In the following table, 8 crystals of two elements are compared by their maximum atomic spin moments, as calculated with LDA (VWN) in FLEUR MaX-R8.1. Structural relaxation preceded the calculations and was carried out with PBEsol. Values of the mean atomic mass come from the chemical formula alone and are not outputs of the calculations.

| crystal | max. spin moment of an atom (μB) | mean atomic mass (u) |
|---|---|---|
| MnZn3 (Cu3Au type) | 2.349 | 62.77 |
| MnNi3 (Cu3Au type) | 2.857 | 57.75 |
| MnHg (CsCl type) | 3.625 | 127.76 |
| ErS2 (P4/nmm) | 2.627 | 77.13 |
| Co4Ni (Immm) | 1.630 | 58.89 |
| VPt3 (I4/mmm) | 0.000 | 159.05 |
| MnPt (P4/mmm) | 3.637 | 125.01 |
| MnZn4 (Im-3m) | 2.566 | 63.29 |

A trend linking the mean atomic mass to the maximum atomic spin moment cannot be discerned among these values. Separating the 5 crystals that contain manganese from the rest gives mean maximum atomic spin moment values of 3.007 μB and 1.419 μB respectively.